# Computed minimum direct gap and volume per atom for crystals of three elements

This table contains the minimum direct gap and volume per atom of 12 crystals of three elements. All values were obtained from calculations with r2SCAN+SOC in the unnamed plane-wave code.

| crystal | structure | minimum direct gap (eV) | volume per atom (Å³) |
|---|---|---|---|
| ZnHgSe2 | P6_3mc | 0.17 | 25.82 |
| Ga3Sb2P | Imm2 | 0.42 | 25.67 |
| Mg6Te5Se | C2/m | 1.06 | 25.35 |
| MgCdSe2 | P-3m1 | 1.28 | 21.94 |
| ZrSF2 | P4/mmm | 1.58 | 21.25 |
| Al5InAs6 | C222 | 1.77 | 23.70 |
| SrBi2O6 | P-31m | 2.04 | 16.02 |
| ScAgSe2 | I-42d | 2.22 | 27.63 |
| ScGa3N4 | P-43m | 2.92 | 12.12 |
| MoPbO4 | I4_1/a | 2.99 | 14.93 |
| Si5GeC6 | P3m1 | 3.53 | 10.59 |
| BaTiO3 | R-3 | 4.02 | 14.39 |

The volume per atom ranges from 10.59 Å³ for Si5GeC6 to 27.63 Å³ for ScAgSe2. The volume per atom and the minimum direct gap tend to move in opposite directions: crystals with a larger volume per atom mostly show a smaller minimum direct gap. The tendency does not hold for ScAgSe2 and MgCdSe2. The volume per atom is 27.63 Å³ for ScAgSe2 and 21.94 Å³ for MgCdSe2, but the minimum direct gap of ScAgSe2, 2.22 eV, is larger than the 1.28 eV of MgCdSe2. The mean volume per atom is 25.19 Å³ for the 4 crystals that contain selenium and 17.33 Å³ for those that do not.